Computed values of Young's modulus, minimum optical phonon frequency and longitudinal speed of sound for crystals of space group Cm

This table contains 6 crystals of space group Cm together with their Young's modulus, minimum optical phonon frequency and longitudinal speed of sound. None of the values were taken from elsewhere, since I calculated all of them with r2SCAN in the unnamed code.

```
crystal      Young's modulus (GPa)  min. optical phonon at Γ (cm⁻¹)  longitudinal speed of sound (km/s)
HgCdSe2                      38.80                               19                                3.22
YSc4InN6                    328.94                              122                                8.41
Zn2HgSeS2                    68.98                               37                                4.18
AlGaIn2AsP3                 103.60                               53                                5.44
Si10GeC                     177.46                              112                                8.56
Mg2HgSeS2                    48.31                               40                                4.26
```

Crystals with a higher minimum optical phonon frequency mostly have a higher longitudinal speed of sound as well, though this is a tendency and not a strict rule. For YSc4InN6 and Si10GeC, the relation is reversed. The minimum optical phonon frequency of YSc4InN6 is higher (122 cm⁻¹ against 112 cm⁻¹), but its longitudinal speed of sound is lower (8.41 km/s against 8.56 km/s). The longitudinal speed of sound ranges from 3.22 km/s for HgCdSe2 to 8.56 km/s for Si10GeC.

I should point out that these calculations cannot tell whether every one of these crystals can be made. Some of them exist only on paper.